## Zinc-doped crystals and their maximum gap near the Fermi level and maximum atomic spin moment

This page gathers maximum gap near the Fermi level and maximum atomic spin moment for 14 zinc-doped crystals. None of these numbers are measured. They come from r2SCAN+rVV10 calculations run in the unnamed code.

```json
[
  {"crystal": "LiTaO3", "crystal structure": "R3c", "defect": "Zn-doped, cell of 40 atoms", "max. gap near the Fermi level (eV)": 2.708, "max. spin moment of an atom (μB)": 0.777},
  {"crystal": "GeO2", "crystal structure": "P3_121", "defect": "Zn-doped, cell of 27 atoms", "max. gap near the Fermi level (eV)": 3.185, "max. spin moment of an atom (μB)": 0.479},
  {"crystal": "LiCl", "crystal structure": "Immm", "defect": "Zn-doped, +1.5% biaxial strain in the (110) plane, cell of 54 atoms", "max. gap near the Fermi level (eV)": 3.978, "max. spin moment of an atom (μB)": 0.402},
  {"crystal": "HfSiO4", "crystal structure": "I4_1/amd", "defect": "Zn-doped, cell of 48 atoms", "max. gap near the Fermi level (eV)": 5.570, "max. spin moment of an atom (μB)": 0.321},
  {"crystal": "MgAl2O4", "crystal structure": "Cmcm", "defect": "Zn-doped, cell of 70 atoms", "max. gap near the Fermi level (eV)": 5.798, "max. spin moment of an atom (μB)": 0.288},
  {"crystal": "SnS2", "crystal structure": "P6_3mc", "defect": "Zn-doped, cell of 24 atoms", "max. gap near the Fermi level (eV)": 0.835, "max. spin moment of an atom (μB)": 0.251},
  {"crystal": "YGa2N3", "crystal structure": "P3m1", "defect": "Zn-doped, cell of 24 atoms", "max. gap near the Fermi level (eV)": 1.410, "max. spin moment of an atom (μB)": 0.194},
  {"crystal": "BN", "crystal structure": "P6_3/mmc", "defect": "Zn-doped, cell of 48 atoms", "max. gap near the Fermi level (eV)": 3.514, "max. spin moment of an atom (μB)": 0.158},
  {"crystal": "TaInO4", "crystal structure": "P2/c", "defect": "Zn-doped, cell of 24 atoms", "max. gap near the Fermi level (eV)": 4.239, "max. spin moment of an atom (μB)": 0.133},
  {"crystal": "NbInO4", "crystal structure": "P2/c", "defect": "Zn-doped, cell of 24 atoms", "max. gap near the Fermi level (eV)": 3.731, "max. spin moment of an atom (μB)": 0.132},
  {"crystal": "ScAlGaInO6", "crystal structure": "R3", "defect": "Zn-doped, cell of 40 atoms", "max. gap near the Fermi level (eV)": 3.457, "max. spin moment of an atom (μB)": 0.130},
  {"crystal": "AlAgO2", "crystal structure": "Pna2_1", "defect": "Zn-doped, cell of 32 atoms", "max. gap near the Fermi level (eV)": 1.037, "max. spin moment of an atom (μB)": 0.115},
  {"crystal": "AlBO3", "crystal structure": "R-3c", "defect": "Zn-doped, cell of 40 atoms", "max. gap near the Fermi level (eV)": 6.775, "max. spin moment of an atom (μB)": 0.099},
  {"crystal": "LiO", "crystal structure": "P6_3/mmc", "defect": "Zn-doped, cell of 72 atoms", "max. gap near the Fermi level (eV)": 1.707, "max. spin moment of an atom (μB)": 0.081}
]
```

The maximum atomic spin moment ranges from 0.081 μB for Zn-doped LiO up to 0.777 μB for Zn-doped LiTaO3. Knowing the maximum gap near the Fermi level of one of these crystals tells you little about its maximum atomic spin moment. Taking only the 3 crystals that contain lithium, the mean maximum atomic spin moment comes to 0.420 μB. The rest of the table gives 0.209 μB.